**Crystals that contain scandium: Debye temperature, Poisson's ratio, density and longitudinal speed of sound**

Here are 6 crystals that contain scandium. The columns show Debye temperature, Poisson's ratio, density and longitudinal speed of sound. These are calculated values. The method is r2SCAN+SOC, and the program is VASP.

```
crystal	structure	elastic Debye temperature (K)	Poisson's ratio	density (g/cm³)	longitudinal speed of sound (km/s)
ScN	rock salt	915.7	0.19	4.28	10.146
Sc2AlGaN4	P4/mmm	872.8	0.20	4.88	9.453
Sc2AlInN4	P4/mmm	761.9	0.21	5.36	8.568
ScAl3	Cu3Au type	641.8	0.18	3.07	8.032
ScF3	ReO3 type	538.9	0.31	2.56	7.831
ScIn3	Cu3Au type	221.0	0.33	7.12	3.704
```

Every crystal holds the same rank in longitudinal speed of sound as in Debye temperature. Among these crystals, ScN has the highest Debye temperature. ScIn3 has the lowest one.